## Calculated work function and surface energy of films that contain niobium

This table holds 16 films that contain niobium. The work function and surface energy shown for each were calculated with PBEsol in VASP 6.6.1.

| crystal | crystal structure | film | work function (eV) | surface energy (J/m²) |
|---|---|---|---|---|
| Ti2NbWO8(001) | Immm | 6.8 Å | 4.7 | 0.80 |
| TiNbO4(010) | Pnc2 | 4.7 Å | 4.4 | 1.35 |
| Ta2Nb3CN4(110) | I4/mmm | 8.8 Å | 3.4 | 1.43 |
| TaNb2C3(010) | Immm | 8.9 Å | 3.6 | 1.73 |
| Nb4CN2(100) | I-4m2 | 8.8 Å | 3.4 | 1.89 |
| TiNb(110) | I4_1/amd | 4.6 Å | 4.4 | 2.04 |
| NbAs(110) | I4_1md | 7.3 Å | 4.1 | 2.17 |
| NbP(110) | I4_1md | 12.9 Å | 4.0 | 2.51 |
| Nb2MnCrP2(100) | Pmn2_1 | 3.5 Å | 4.2 | 2.68 |
| TaNbP2(11-20) | P-6m2 | 8.2 Å | 4.2 | 2.72 |
| TiNb4AlC2(11-20) | P-6m2 | 4.6 Å | 3.7 | 2.74 |
| Ta2NbWMo2(010) | Cmm2 | 4.6 Å | 4.7 | 2.86 |
| Ta5Nb(100) | P2/m | 11.3 Å | 4.1 | 2.91 |
| NbW4(110) | I4/mmm | 4.5 Å | 4.6 | 3.30 |
| TaNb2N3(010) | Cm | 8.8 Å | 4.2 | 3.30 |
| NbC(110) | rock salt | 12.6 Å | 3.9 | 3.39 |

I split the table into the 5 crystals that contain carbon and the remaining ones. Their mean work functions are 3.6 eV and 4.3 eV. Surface energy does not follow work function here in any way I can make out.